This table gives 13 point defects in crystals that contain titanium and their maximum shift of a host atom and defect formation energy. All values come from PBEsol calculations run in VASP 6.6.1.

```
crystal     crystal structure                                                           defect  max. shift of a host atom (Å)  defect formation energy (eV)
TiIrO4                   Cmmm                              Ir-on-Ti antisite, cell of 24 atoms                           0.05                           6.4
Zr3TiO8                  Immm                Ti-on-Zr antisite (site 1 of 2), cell of 36 atoms                           0.16                           1.1
Ti4C3N                  Pm-3m                       Ti vacancy (next to 6 C), cell of 31 atoms                           0.04                           8.3
TiPbBi2O6                  R3                       Bi vacancy (site 1 of 2), cell of 29 atoms                           0.89                           3.7
Hf2Ti2C3N                 R3m                                C-on-N antisite, cell of 32 atoms                           0.02                           2.1
CsTiF3       cubic perovskite                                     Ti vacancy, cell of 39 atoms                           0.22                          -1.7
TiNbC2                 P4/mmm                              Ti-on-Nb antisite, cell of 32 atoms                           0.02                          -0.5
ZrTi2GeO8                  Cm                        O vacancy (site 3 of 8), cell of 35 atoms                           0.19                           5.0
PbTiO3                   P4mm                              Pb-on-Ti antisite, cell of 30 atoms                           0.24                           7.7
TiNbAl6                  C2/m                                 H interstitial, cell of 25 atoms                           0.08                           0.2
Ti2Al12WMo             I4/mmm  W-on-Al antisite (next to 8 Al, 2 Mo and 2 W), cell of 32 atoms                           0.03                           1.4
Ba3ZrTi2O9              P-3m1                       Ba vacancy (site 2 of 2), cell of 29 atoms                           0.16                           8.8
Ba2TiTaO6              P4/mmm                       O vacancy (next to 2 Ta), cell of 29 atoms                           0.04                           6.7
```

No clear link between the defect formation energy and the maximum shift of a host atom appears in these data. Only neutral defects are considered. The pure elements serve as the source and sink of the exchanged atoms.